This table holds calculated mean nearest-neighbour distance, formation energy and density for 13 crystals of space group P-6m2. The calculations used PBE+D3(BJ) and were run in VASP 6.6.1. The mean atomic mass in the table is not a result of the calculations. It follows from the formula of each crystal.

| crystal | mean atomic mass (u) | mean nearest-neighbour distance (Å) | formation energy (eV/atom) | density (g/cm³) |
|---|---|---|---|---|
| ScGa2AsP2 | 54 | 2.45 | -0.19 | 3.7 |
| ZrVS4 | 45 | 2.47 | -1.14 | 3.9 |
| ScIn2AsP2 | 69 | 2.56 | -0.20 | 4.2 |
| Zn2PF | 45 | 2.34 | -0.83 | 4.5 |
| MgCuSe2 | 61 | 2.45 | -0.44 | 4.5 |
| NbVSe2S2 | 61 | 2.48 | -0.87 | 5.4 |
| InSe | 97 | 2.66 | -0.48 | 5.5 |
| ScTl2AsP2 | 98 | 2.62 | 0.02 | 5.8 |
| W2MoSnS8 | 70 | 2.45 | -0.70 | 6.3 |
| TaAlTe4 | 120 | 2.79 | -0.18 | 7.7 |
| TaReW2S8 | 83 | 2.42 | -0.85 | 7.7 |
| ReMoP2Br2 | 84 | 2.52 | -0.08 | 7.8 |
| ZrW2MoSe8 | 99 | 2.57 | -0.69 | 7.9 |

Where the mean atomic mass is higher, the density is mostly higher too. An exception to this is ScTl2AsP2. Its mean atomic mass (98 u) is higher than that of TaReW2S8 (83 u), yet its density (5.8 g/cm³) is lower than the 7.7 g/cm³ of TaReW2S8.

Density is mean atomic mass over volume per atom, so ScTl2AsP2 can be less dense than TaReW2S8 while having heavier atoms. Its atoms take up more room, 28.074 Å³ against 17.727 Å³. Comparing InSe with W2MoSnS8 gives another exception, since for InSe a higher mean atomic mass (97 u against 70 u) comes together with a density that is lower (5.5 g/cm³ against 6.3 g/cm³). The volume per atom of InSe is 29.324 Å³, while that of W2MoSnS8 is 18.416 Å³. This difference is why InSe is less dense despite its heavier atoms. For ScIn2AsP2 the density is 4.2 g/cm³ and for W2MoSnS8 it is 6.3 g/cm³, a clear difference, even though their mean atomic mass values, 69 u and 70 u, are nearly the same. The 3 crystals that contain molybdenum have a mean density of 7.3 g/cm³, the others a mean of 5.3 g/cm³. Along ScGa2AsP2 3.7 g/cm³, ScIn2AsP2 4.2 g/cm³, ScTl2AsP2 5.8 g/cm³, where one element moves down its group, the density rises step by step.